## Table of band gap, effective hole mass and mean nearest-neighbour distance for crystals of three elements

The table below lists the band gap, effective hole mass and mean nearest-neighbour distance of 6 crystals of three elements, calculated with SCAN in VASP 6.6.1. No calculation is involved in the mean atomic mass, which is obtained from the formula of each crystal.

\begin{tabular}{lrrrrr}
\hline
crystal & structure & band gap (eV) & mean atomic mass (u) & hole mass (mₑ) & mean nearest-neighbour distance (Å) \\
\hline
Na4Br3Cl & Pm-3m & 5.244 & 45.89 & 1.06 & 2.9083 \\
Mg4AsBr5 & P-62m & 2.399 & 57.17 & 1.75 & 2.5940 \\
SrMgC4 & Cmmm & 2.293 & 26.66 & 1.36 & 1.6452 \\
RbPbBr3 & cubic perovskite & 1.886 & 106.48 & 0.16 & 3.1906 \\
Al2InSb3 & I-4m2 & 1.018 & 89.01 & 0.14 & 2.7000 \\
Al4SbAs3 & P-43m & 1.007 & 56.81 & 0.23 & 2.4962 \\
\hline
\end{tabular}

At 1.75 mₑ, Mg4AsBr5 has the largest effective hole mass in the table, and Al2InSb3, at 0.14 mₑ, has the smallest. There is a general tendency for the band gap to be larger when the effective hole mass is larger. Compared with Na4Br3Cl, Mg4AsBr5 has a larger effective hole mass (1.75 mₑ versus 1.06 mₑ) but a smaller band gap (2.399 eV versus 5.244 eV), contrary to the general pattern.